### Maximum atomic spin moment and formation energy across crystals that contain aluminium

For this table we took 21 crystals that contain aluminium and ran PBE+U calculations in VASP to get their maximum atomic spin moment and formation energy. We did not compute the mean atomic mass. We just read it off the chemical formula.

```
crystal       structure  max. spin moment of an atom (μB)  mean atomic mass (u)  formation energy (eV/atom)
ZnAl2Fe2O7         C2/c                              4.26                  28.6                       −2.38
EuAl6Cu6           C2/m                              6.68                  53.5                       −0.28
EuAl2Bi2O7          R32                              6.72                  61.3                       −2.63
Eu2Zn2Al9Ir        Cmcm                              6.71                  62.1                       −0.34
NaMnAlF6           P321                              4.70                  24.3                       −3.41
CsAlNiF6           Imma                              1.85                  37.0                       −3.26
EuAl3Ni2           Cmcm                              6.73                  58.4                       −0.53
EuAlClF4           Pmmn                              6.74                  41.5                       −3.68
Ba2MnAlF9          P2_1                              4.66                  40.6                       −3.84
Al2Fe2As2O9        Pbam                              4.31                  30.6                       −2.24
AlGaNiO4           Imma                              1.81                  31.3                       −2.36
AlNiAgF6           P321                              1.86                  34.2                       −2.69
AlCoAg2F7          Imma                              2.80                  39.5                       −2.51
Gd3AlNi8       P6_3/mmc                              6.95                  80.7                       −0.39
Eu3AlP3            Cmce                              6.73                  82.3                       −1.07
Rb2V2Al2O7           P1                              1.84                  33.8                       −2.55
Eu4Mg15AlCu4       Cmmm                              6.76                  52.2                       −0.06
Al3FeCo2O8         R-3m                              4.26                  27.3                       −2.56
AlCo3B6O15           R3                              0.00                  20.3                       −2.41
MgAl2Fe2O6         Pnnm                              3.75                  26.0                       −2.51
Cr2Al4O9           Pbam                              3.04                  23.7                       −2.88
```

Looking down the maximum atomic spin moment column, Gd3AlNi8 came out on top with 6.95 μB, while AlCo3B6O15 was at the other end with 0.00 μB. We saw maximum atomic spin moment follow mean atomic mass in the main, so that a higher mean atomic mass usually went with a larger maximum atomic spin moment. An exception we marked was CsAlNiF6. Its mean atomic mass of 37.0 u was higher than the 24.3 u of NaMnAlF6, but its maximum atomic spin moment of 1.85 μB came out smaller than the 4.70 μB of NaMnAlF6. Among the 7 crystals that contain europium, the average maximum atomic spin moment was 6.72 μB, against 3.29 μB among all the others.